**Values of work function, energy above the bulk and mean nearest-neighbour distance for single layers**

The table lists the work function, energy above the bulk and mean nearest-neighbour distance of 14 single layers, calculated with PBE+D3(BJ) in VASP.

```
crystal   work function (eV)  energy above the bulk (J/m²)  mean nearest-neighbour distance (Å)
LaBr2                  4.037                          0.25                                 3.04
AgF2                   7.196                          0.55                                 2.10
VSe2                   4.957                          0.60                                 2.48
VMoS4                  5.906                          0.58                                 2.36
Nb3MoS8                6.049                          0.57                                 2.44
Sc5Cl8                 3.508                          0.30                                 2.54
TiTe2                  4.778                          0.63                                 2.76
Nb5S8                  5.955                          0.65                                 2.46
PdBi2                  3.617                          1.06                                 2.96
HfTiTe10               4.444                          0.38                                 2.86
TiMoS4                 6.088                          0.57                                 2.40
ZrMo2S6                5.940                          0.54                                 2.43
CrNiO4                 7.275                          0.32                                 1.90
Cu3Bi2                 4.277                          0.80                                 2.54
```

Where the mean nearest-neighbour distance is larger, the work function is mostly smaller. An exception is Nb3MoS8: its mean nearest-neighbour distance is larger than that of VMoS4 (2.44 Å against 2.36 Å), yet its work function is larger (6.049 eV against 5.906 eV).